Below are 18 point defects in crystals that contain phosphorus with their change in volume per atom and distance to the site's neighbours. Each value was computed in VASP at the rev-vdW-DF2 level.

```
crystal     crystal structure                                             defect  change in volume (%)  mean distance to neighbours (Å)
BP                      P-6m2                          O-doped, cell of 36 atoms                  -3.0                            1.596
Al2PN                     R3m                          C-doped, cell of 28 atoms                  -0.2                            2.014
FePS3                    C2/m                                           5.56% Cl                   2.6                            2.113
BPS4                     I222  16.7% Ge, +2.4% biaxial strain in the (001) plane                   0.2                            2.228
CdPSe3                    R-3                                            12.5% S                   0.2                            2.386
CuPN2                   I-42d                                             25% Ge                  28.2                            2.392
GePbPBr                Pmn2_1                                           12.5% Al                  -0.4                            2.397
GaBP2                     R3m                         Sn-doped, cell of 28 atoms                   1.6                            2.440
Ni2SbPS6                 P31m                                           16.7% Cu                   0.4                            2.458
MoPI                   P6_3mc                         Se-doped, cell of 24 atoms                  -1.1                            2.556
PtPBr                    P3m1                         Ge-doped, cell of 27 atoms                  -2.5                            2.562
As5P                     Aem2                         Se-doped, cell of 36 atoms                  -0.4                            2.582
ZnPS3                    C2/m                         Bi-doped, cell of 30 atoms                   3.5                            2.682
AlPS4                    I222                                            4.17% I                   3.8                            2.791
MnPS3                    C2/m                         Sn-doped, cell of 30 atoms                   4.3                            2.849
CdHgPCl                  Pmm2                                             25% Te                  -1.3                            2.888
Ca3Au3Sb2P                P-6                                              25% S                  -1.0                            2.954
SnPS3                     R-3                         Tl-doped, cell of 30 atoms                  -0.2                            3.232
```

The distance to the site's neighbours and the change in volume per atom show no clear relation in this table. Of all entries, Tl-doped SnPS3 shows the largest distance to the site's neighbours, 3.232 Å. At the other end is O-doped BP, with 1.596 Å.